### Calculated density and transverse speed of sound of crystals of space group R3

The following table contains the density and transverse speed of sound of 14 crystals of space group R3. These values were obtained by calculation with CHGNet 0.3.0, run in the chgnet package.

```
crystal     density (g/cm³)  transverse speed of sound (km/s)
Hf2AgSbO6              7.44                              1.99
HfTiNi2O6              6.67                              2.83
ScFe2BiO6              6.31                              2.52
FeRuBi2O6              8.52                              1.61
Ti3WPb3O12             5.43                              1.14
Ti2FeNiO6              4.79                              3.04
CrFe3O6                4.98                              3.31
LaScRuBiO6             7.36                              1.96
Fe3TeO6                5.52                              2.17
MgTi2NiO6              4.37                              3.64
Cr3NiO6                5.11                              3.27
ZrTiCoNiO6             5.26                              2.73
AgSn2SbO6              6.19                              2.00
NaTiAgWO6              6.40                              2.36
```

On the whole, where the transverse speed of sound was higher, the density was lower. Compared with Ti3WPb3O12, HfTiNi2O6 had a higher transverse speed of sound, 2.83 km/s against 1.14 km/s, and yet a higher density, 6.67 g/cm³ against 5.43 g/cm³, contrary to the tendency. For the 3 crystals in the table that contain bismuth, the density averaged 7.40 g/cm³. The remaining crystals averaged 5.65 g/cm³. The highest density in the table was that of FeRuBi2O6 (8.52 g/cm³), and the lowest was that of MgTi2NiO6 (4.37 g/cm³).